**Calculated band gaps of crystals of space group P3m1 that contain sulfur**

The table lists the band gaps of 6 crystals of space group P3m1 that contain sulfur, calculated with PW91 in ABINIT. Prior to these calculations, all structures were relaxed with PBEsol. The mean atomic mass listed in the table is obtained from the formula and does not depend on the calculations. Whether each of these crystals can actually be made is not established by such calculations. Some are known only on paper.

\begin{tabular}{lrr}
\hline
crystal & band gap (eV) & mean atomic mass (u) \\
\hline
Mg2ZnCdS4 & 2.0 & 44.3 \\
Zn2SeS & 1.5 & 60.4 \\
BePb2SeS2 & 0.0 & 94.4 \\
MgPb2SeS2 & 0.5 & 97.0 \\
ZnPb2SeS2 & 0.0 & 103.8 \\
Hg2SeS & 0.0 & 128.1 \\
\hline
\end{tabular}

Band gap and mean atomic mass are negatively correlated in this set: crystals whose band gap is larger mostly have a lower mean atomic mass. This does not apply to every pair. MgPb2SeS2 has a larger band gap than BePb2SeS2 (0.5 eV and 0.0 eV) and nevertheless a higher mean atomic mass (97.0 u and 94.4 u). The mean band gap is 0.2 eV for the 3 crystals that contain lead and 1.2 eV for all other crystals in the table.